What you see in the table are the minimum direct gaps of 15 crystals of three elements, calculated with GLLB-SC using GPAW 26.7.0. One thing to keep in mind is that the structures were relaxed with HSE06 before these calculations were done. The mean atomic mass is not a calculated result. It follows directly from the formula.

\begin{tabular}{lrr}
\hline
crystal & minimum direct gap (eV) & mean atomic mass (u) \\
\hline
SnPb5S6 (C2/m) & 0.7 & 112 \\
Mg3HgTe4 (P-43m) & 2.1 & 98 \\
Mg3CdTe4 (P-43m) & 3.2 & 87 \\
CdZnS2 (I-42d) & 2.8 & 60 \\
BiVO4 (I4\_1/amd) & 3.9 & 54 \\
HfTiO4 (I-4m2) & 4.7 & 48 \\
Li9BiSb2 (Immm) & 1.6 & 43 \\
AlGa2N3 (P3m1) & 4.0 & 35 \\
NaNbO3 (P4mm) & 4.7 & 33 \\
HfSi5N8 (I-4) & 5.8 & 31 \\
LiNbO3 (R3c) & 6.2 & 30 \\
CaTiO3 (I4/mcm) & 4.4 & 27 \\
ScVO4 (I4\_1/amd) & 4.7 & 27 \\
Ga2B3N5 (Cm) & 5.4 & 24 \\
ScBN2 (P3m1) & 4.3 & 21 \\
\hline
\end{tabular}

Of all the crystals here, LiNbO3 has the largest minimum direct gap, at 6.2 eV, and SnPb5S6 has the smallest, at 0.7 eV. As a rough pattern, crystals with a larger minimum direct gap tend to have a lower mean atomic mass, though not every pair follows it. HfSi5N8 and ScBN2 go against the trend. HfSi5N8 has the larger minimum direct gap of the two (5.8 eV versus 4.3 eV), but its mean atomic mass of 31 u is higher than the 21 u we get for ScBN2. Averaged over the 6 crystals that contain oxygen, the minimum direct gap is 4.8 eV. Over the remaining crystals it is 3.3 eV.